**Crystals of two elements compared by band gap and mean nearest-neighbour distance**

We report band gap and mean nearest-neighbour distance of 8 crystals of two elements, all computed with PBE+D4 using CP2K.

```
crystal  structure  band gap (eV)  mean nearest-neighbour distance (Å)
TeSe        P4/mmm           0.00                               2.9933
In2Cd       I4/mmm           0.00                               3.1952
P3N5          Imm2           2.57                               1.6730
Al2Se3          R3           1.09                               2.3550
In2Te3        R-3m           0.00                               2.9571
MgTe     NiAs type           0.81                               2.9723
K3Ba         Fm-3m           0.00                               4.5088
CaF2      fluorite           7.13                               2.3891
```

The mean nearest-neighbour distance is largest for K3Ba, at 4.5088 Å, and smallest for P3N5, at 1.6730 Å. Where the band gap is larger, the mean nearest-neighbour distance is usually smaller. One departure: MgTe exceeds In2Te3 in band gap (0.81 eV against 0.00 eV), while its mean nearest-neighbour distance of 2.9723 Å is larger than the 2.9571 Å of In2Te3.

Measured band gaps are usually larger than those calculated with PBE+D4.